### Mean nearest-neighbour distance and density of states near the Fermi level of crystals that contain carbon

Below you'll find mean nearest-neighbour distance and density of states near the Fermi level of 10 crystals that contain carbon, as calculated with PBEsol in VASP. Keep in mind that the mean atomic mass is simply worked out from the formula.

| crystal | structure | mean atomic mass (u) | mean nearest-neighbour distance (Å) | DOS within 0.2 eV of the Fermi level (states/eV per atom) |
|---|---|---|---|---|
| Si3C2 | C2/m | 21.7 | 1.887 | 0.176 |
| Si5C3 | P3m1 | 22.1 | 1.884 | 0.246 |
| Si2C | P3m1 | 22.7 | 1.961 | 0.202 |
| Na4SrSeC | P-6m2 | 38.7 | 2.795 | 0.226 |
| HfSi3Ge2C2 | P3m1 | 54.0 | 2.126 | 0.294 |
| SrNb2C2 | P2/m | 59.5 | 2.209 | 0.579 |
| Hf2TaNbC4 | Pmmm | 84.9 | 2.214 | 0.395 |
| Sn3C | P3m1 | 92.0 | 2.353 | 0.516 |
| HfTaWC3 | P3m1 | 96.6 | 2.214 | 0.340 |
| Lu3InC | Pm-3m | 130.3 | 2.555 | 0.140 |

By and large, the mean atomic mass is higher for crystals whose mean nearest-neighbour distance is larger. Not every crystal follows the trend. For Na4SrSeC the mean nearest-neighbour distance is 2.795 Å, larger than the 2.214 Å of HfTaWC3, and still its mean atomic mass (38.7 u) is lower than that of HfTaWC3 (96.6 u). Of all entries, Na4SrSeC shows the largest mean nearest-neighbour distance, 2.795 Å, and Si5C3 the smallest, 1.884 Å.